Using PBE in CP2K, we calculated the band gaps of 8 crystals that contain magnesium, and the results are collected in the table below. Each structure had first been relaxed with r2SCAN, a separate method from that used for the calculations themselves. The mean atomic mass needs no calculation of this kind, as it follows from the formula alone.

| crystal | structure | band gap (eV) | mean atomic mass (u) |
|---|---|---|---|
| MgScGe | P6_3/mmc | 0.00 | 47.30 |
| MgCd5Te6 | C2/m | 0.00 | 112.66 |
| Mg7Zn | P-6m2 | 0.00 | 29.44 |
| LiMgAs | half-Heusler | 1.63 | 35.39 |
| Ca3MgTe8 | R-3 | 1.66 | 97.11 |
| MgZnO2 | Pm | 1.67 | 30.42 |
| CaMg3F8 | Pm-3m | 6.33 | 22.08 |
| MgF2 | fluorite | 6.49 | 20.77 |

Where the mean atomic mass is higher, the band gap is usually smaller. The comparison of Ca3MgTe8 with Mg7Zn goes against the trend. With 97.11 u to 29.44 u, Ca3MgTe8 has the higher mean atomic mass, but with 1.66 eV to 0.00 eV, its band gap is the larger of the two. As a rule, PBE gives band gaps that are smaller than the measured ones.